**Results for crystals of four elements: minimum direct gap and volume per atom**

For each of 9 crystals of four elements, the workflow calculated the minimum direct gap and volume per atom with r2SCAN, using VASP 6.6.1. The results are collected in the following table.

| crystal | structure | minimum direct gap (eV) | volume per atom (Å³) |
|---|---|---|---|
| SnPb4Se3S2 | R-3m | 0.43 | 27.903 |
| AlGa2InSb4 | Pmm2 | 0.53 | 30.553 |
| CdCu2GeS4 | Pmn2_1 | 0.82 | 19.811 |
| Cd6Te4SeS | P3 | 0.86 | 32.379 |
| MgCdSnS3 | P3m1 | 1.54 | 20.915 |
| Ba3ZrTi2O9 | Cmmm | 2.60 | 13.473 |
| BaZr2PbO6 | I-42m | 3.91 | 14.512 |
| SrC2S2N2 | C2/c | 4.29 | 19.193 |
| LuYSi2O7 | C2/c | 5.35 | 12.826 |

- Looking at the volume per atom column, Cd6Te4SeS stands at the top with 32.379 Å³, whereas LuYSi2O7, at 12.826 Å³, has the smallest volume per atom of the table.
- Comparing the columns shows that a smaller minimum direct gap mostly accompanies a larger volume per atom, even if the pattern has exceptions.
- One exception is Cd6Te4SeS compared with SnPb4Se3S2. Although the volume per atom of Cd6Te4SeS is larger, at 32.379 Å³ against 27.903 Å³, its minimum direct gap of 0.86 eV is larger than the 0.43 eV of SnPb4Se3S2.
- The tendency is broken by SrC2S2N2 and Ba3ZrTi2O9 as well, since SrC2S2N2 has the larger volume per atom (19.193 Å³ against 13.473 Å³) while its minimum direct gap, 4.29 eV, is larger than the 2.60 eV of Ba3ZrTi2O9.
- If the crystals that contain oxygen are taken separately, their 3 values of volume per atom average 13.604 Å³, whereas the others average 25.126 Å³.